# Work function, density of states near the Fermi level and mean nearest-neighbour distance of films that contain tantalum

This brief covers 15 films that contain tantalum. For each, it gives work function, density of states near the Fermi level and mean nearest-neighbour distance. The values come from PBEsol calculations run in the unnamed code.

```
crystal            crystal structure                     film  work function (eV)  DOS within 0.2 eV of the Fermi level (states/eV per atom)  mean nearest-neighbour distance (Å)
TaNb4Ru5(100)                   C2/m                   19.9 Å                4.05                                                      0.663                                2.598
Ta2BP(11-20)                    R-3m                    5.0 Å                4.58                                                      0.603                                2.282
Ta10CoNiMo8(110)                   –   9 Å, Ni at the surface                4.72                                                      0.814                                2.653
Ta6Al7(10-11)                   R-3m                   13.1 Å                4.05                                                      0.641                                2.629
Ta10B3P5C2(11-20)                  –    8 Å, C at the surface                4.26                                                      0.547                                2.253
HfTaC2(11-20)                   R-3m                    9.6 Å                3.81                                                      0.366                                2.164
Ta10CoPtMo8(110)                   –   9 Å, Pt at the surface                4.77                                                      0.745                                2.664
ZrTa2Si3C6(11-20)                  –  10 Å, Zr at the surface                3.07                                                      0.318                                1.918
Ta6V7(10-11)                    R-3m                   12.8 Å                4.11                                                      1.166                                2.572
Ti2TaBi(110)                       –  12 Å, Bi at the surface                4.22                                                      0.872                                2.777
TaW6(001)                       C2/m                   14.0 Å                4.16                                                      0.593                                2.671
Ta2NbW5(100)                  I4/mmm                    4.5 Å                4.68                                                      1.261                                2.620
ZrTa2C3(11-20)                 P-3m1                    9.6 Å                3.77                                                      0.346                                2.169
TaMo3N4(10-10)                 P-3m1                   12.3 Å                4.72                                                      0.464                                2.127
ZrTa4C5(100)                    C2/m                    4.6 Å                4.51                                                      0.583                                2.042
```

The trend is positive. A higher density of states near the Fermi level usually comes with a larger mean nearest-neighbour distance. Ta6V7(10-11) and TaW6(001) form an exception. Ta6V7(10-11) has a higher density of states near the Fermi level (1.166 states/eV per atom against 0.593 states/eV per atom). Its mean nearest-neighbour distance is smaller all the same (2.572 Å against 2.671 Å). TaW6(001) and ZrTa4C5(100) match closely in density of states near the Fermi level (0.593 states/eV per atom, 0.583 states/eV per atom). They part clearly in mean nearest-neighbour distance (2.671 Å, 2.042 Å).